# Crystals with the wurtzite structure and their calculated lattice thermal conductivity at 300 K and Poisson's ratio

The table below contains 10 crystals with the wurtzite structure, together with their lattice thermal conductivity at 300 K and Poisson's ratio as calculated in UPET 0.3.1 with PET-OMAD-S.

```
crystal	lattice thermal conductivity at 300 K (W/(m K))	Poisson's ratio
BN	671.18	0.13
SiC	476.03	0.16
AlP	73.19	0.29
BeTe	71.24	0.22
AlAs	57.15	0.28
ZnTe	17.14	0.29
CdS	14.71	0.37
MgTe	8.48	0.36
CdSe	7.68	0.37
CdTe	5.12	0.35
```

Averaged over the 3 crystals that contain cadmium, the Poisson's ratio is 0.36. For the remaining crystals the mean is 0.25. On the whole, a higher Poisson's ratio goes together with a lower lattice thermal conductivity at 300 K in this table. The tendency does not hold for every pair. For CdS, the Poisson's ratio is higher than for CdTe (0.37 and 0.35), but the lattice thermal conductivity at 300 K is higher (14.71 W/(m K) and 5.12 W/(m K)).